Films with (10-10) faces: calculated ionisation energy, band gap and electron affinity

In the following table you will find 10 films with (10-10) faces together with their ionisation energy, band gap and electron affinity. All of these numbers were calculated with HSE06@PBE in GPAW. For the structures themselves I relied on a prior relaxation with r2SCAN.

\begin{tabular}{lrrrrr}
\hline
crystal & crystal structure & film & ionisation energy (eV) & band gap (eV) & electron affinity (eV) \\
\hline
BeS(10-10) & wurtzite & 8.9 Å & 7.0 & 4.615 & 2.434 \\
MgO(10-10) & wurtzite & 14.3 Å & 6.7 & 4.530 & 2.204 \\
SiC(10-10) & wurtzite & 13.3 Å, H-capped & 5.5 & 3.575 & 1.933 \\
ZnS(10-10) & wurtzite & 6.6 Å & 6.8 & 3.548 & 3.249 \\
ZnO(10-10) & wurtzite & 5.6 Å & 7.3 & 2.983 & 4.327 \\
ZnSe(10-10) & wurtzite & 7.0 Å & 6.4 & 2.852 & 3.522 \\
MgTe(10-10) & P6\_422 & 10.3 Å & 6.0 & 2.666 & 3.352 \\
CdSe(10-10) & wurtzite & 7.5 Å & 6.3 & 2.099 & 4.158 \\
Ga6SbAs5(10-10) & P31m & 12.1 Å & 5.2 & 1.585 & 3.641 \\
SiGe(10-10) & P6\_3mc & 10.2 Å, H-capped & 4.7 & 1.383 & 3.357 \\
\hline
\end{tabular}

Crystals with a larger electron affinity mostly have a smaller band gap. Compare ZnO(10-10) with SiGe(10-10). Although ZnO(10-10) has the larger electron affinity, 4.327 eV against 3.357 eV, its band gap of 2.983 eV is larger than that of SiGe(10-10), 1.383 eV. Another case I want to point out involves BeS(10-10) and SiC(10-10). I obtain an electron affinity of 2.434 eV for BeS(10-10) and 1.933 eV for SiC(10-10), so BeS(10-10) has the larger electron affinity. The band gap of BeS(10-10), however, is larger, with 4.615 eV for BeS(10-10) against 3.575 eV for SiC(10-10). If I take the 3 crystals that contain zinc, their electron affinities average 3.699 eV. For the rest of the table the average is 3.011 eV. The electron affinity ranges from 1.933 eV for SiC(10-10) to 4.327 eV for ZnO(10-10).